**Computed values: net spin moment per atom outside the frozen 4f shells, volume per atom and formation energy of crystals that contain neodymium**

This table holds calculated net spin moment per atom outside the frozen 4f shells, volume per atom and formation energy for 10 crystals that contain neodymium. The method was PBE+U, run in VASP. The mean atomic mass comes from the formula alone. No calculation is needed for it.

| crystal | structure | net moment per atom, without frozen 4f (μB) | mean atomic mass (u) | volume per atom (Å³) | formation energy (eV/atom) |
|---|---|---|---|---|---|
| NdEu2Ni13B2 | P6/mmm | 0.656 | 68.49 | 13.36 | -0.244 |
| Nd2Ni2O5 | Pbam | 0.000 | 53.98 | 12.49 | -2.528 |
| Nd2NiRuO6 | P2_1/c | 0.000 | 54.42 | 12.27 | -2.611 |
| NdMn5Cu2O12 | Immm | 0.999 | 36.90 | 10.50 | -1.979 |
| Nd3Eu2Hg3 | P6_3/mcm | 1.998 | 167.30 | 32.16 | -0.291 |
| Sr2Nd2Mn3O10 | I4/mmm | 0.647 | 46.38 | 12.51 | -2.827 |
| NdV2TlO8 | P4/nnc | 0.000 | 48.21 | 12.72 | -2.395 |
| Nd4Eu3Hg3 | P6_3mc | 2.215 | 163.46 | 34.38 | -0.289 |
| Nd4EuCo10As10 | I4/mmm | 0.611 | 82.70 | 16.93 | -0.704 |
| LaNd3Cr4O12 | Pm | 0.000 | 48.58 | 12.07 | -3.160 |

Nd4Eu3Hg3 has the largest volume per atom in the table, at 34.38 Å³. NdMn5Cu2O12 has the smallest, at 10.50 Å³. Where the mean atomic mass is higher, the volume per atom is mostly larger too. Nd2NiRuO6 is an exception. Its mean atomic mass is higher than that of NdV2TlO8, 54.42 u against 48.21 u. Yet its volume per atom is smaller, 12.27 Å³ against 12.72 Å³.